This memo covers 7 crystals that contain bromine. Their formation energy, Young's modulus and band gap come from r2SCAN calculations run in GPAW 26.7.0 and are given in the table that follows. Do not count the mean atomic mass among the computed results. It is fixed by the formula.

| crystal | mean atomic mass (u) | formation energy (eV/atom) | Young's modulus (GPa) | band gap (eV) |
|---|---|---|---|---|
| Ca3AsBr3 (Pm-3m) | 62.12 | -2.1280 | 62.80 | 2.0 |
| Sr3AsBr3 (Pm-3m) | 82.50 | -2.1959 | 51.56 | 1.9 |
| LiBr (NiAs type) | 43.42 | -1.8241 | 42.25 | 5.8 |
| CsRbCd2Br6 (Fm-3m) | 92.26 | -1.5661 | 35.80 | 1.4 |
| Cs2IBr (Heusler) | 118.16 | -2.0080 | 17.06 | 4.8 |
| CsBr (rock salt) | 106.41 | -2.1222 | 13.95 | 4.9 |
| CsBr (P6_3/mmc) | 106.41 | -2.0635 | 6.06 | 4.7 |

The table shows an inverse tendency between mean atomic mass and Young's modulus. A higher mean atomic mass mostly comes with a lower Young's modulus. When Cs2IBr and CsBr (P6_3/mmc) are compared, the tendency is reversed: Cs2IBr has the higher mean atomic mass, 118.16 u against 106.41 u, yet its Young's modulus is higher, 17.06 GPa against 6.06 GPa. The 4 crystals that contain caesium have a mean Young's modulus of 18.22 GPa. The others average 52.20 GPa. The Young's modulus spans a range from 6.06 GPa for CsBr (P6_3/mmc) up to 62.80 GPa for Ca3AsBr3.